GPAW 26.7.0 calculations with r2SCAN gave the volume per atom and formation energy of the 10 crystals of space group Pmma in the table.

| crystal | volume per atom (Å³) | formation energy (eV/atom) |
|---|---|---|
| IrMoO5 | 11.350 | -1.434 |
| NbIr | 15.960 | -0.560 |
| NbPt | 16.254 | -0.674 |
| AgMo | 16.267 | 0.529 |
| NbAg | 17.368 | 0.284 |
| Ti2SiGe | 17.488 | -0.450 |
| NbCd | 18.989 | 0.177 |
| NbHg | 19.088 | 0.215 |
| SiGe | 21.466 | 0.015 |
| Pb2SO | 21.669 | -0.695 |

No consistent trend links volume per atom and formation energy in these data. The formation energy ranges from -1.434 eV/atom for IrMoO5 to 0.529 eV/atom for AgMo.